Calculated electron mean free path at 300 K, elastic constant C12, basal-plane phonon-limited resistivity at 300 K and Young's modulus of crystals that contain aluminium

For 9 crystals that contain aluminium, we calculated electron mean free path at 300 K, elastic constant C12, basal-plane phonon-limited resistivity at 300 K and Young's modulus with PBEsol, using the unnamed plane-wave code. The results are given in the following table.

| crystal | structure | electron mean free path at 300 K (nm) | C12 (GPa) | basal-plane phonon-limited resistivity at 300 K (μΩ cm) | Young's modulus (GPa) |
|---|---|---|---|---|---|
| Al3CoAg | P3m1 | 23.7 | 83 | 6 | 183.96 |
| TaAl2Ru3 | P4/mmm | 17.0 | 143 | 9 | 316.33 |
| Al6Ru | R-3 | 12.6 | 96 | 20 | 174.95 |
| TiTa3Al2C2 | P3m1 | 8.6 | 115 | 15 | 317.07 |
| NbAlWC | P-6m2 | 7.8 | 90 | 15 | 323.17 |
| TiTaAlMo | P4mm | 7.7 | 127 | 30 | 204.73 |
| NbAl2Ir | P4/mmm | 6.3 | 162 | 16 | 199.38 |
| Ti3VAl2N2 | P3m1 | 5.8 | 76 | 22 | 309.59 |
| Al2Ru3Mo3 | R32 | 2.2 | 181 | 57 | 249.80 |

Of all entries, Al6Ru shows the lowest Young's modulus, 174.95 GPa, and NbAlWC the highest, 323.17 GPa. No clear connection between the Young's modulus and the basal-plane phonon-limited resistivity at 300 K can be seen in these data.

Not every crystal considered here is necessarily one that can be made. The calculations do not decide this, and some of the structures exist only on paper.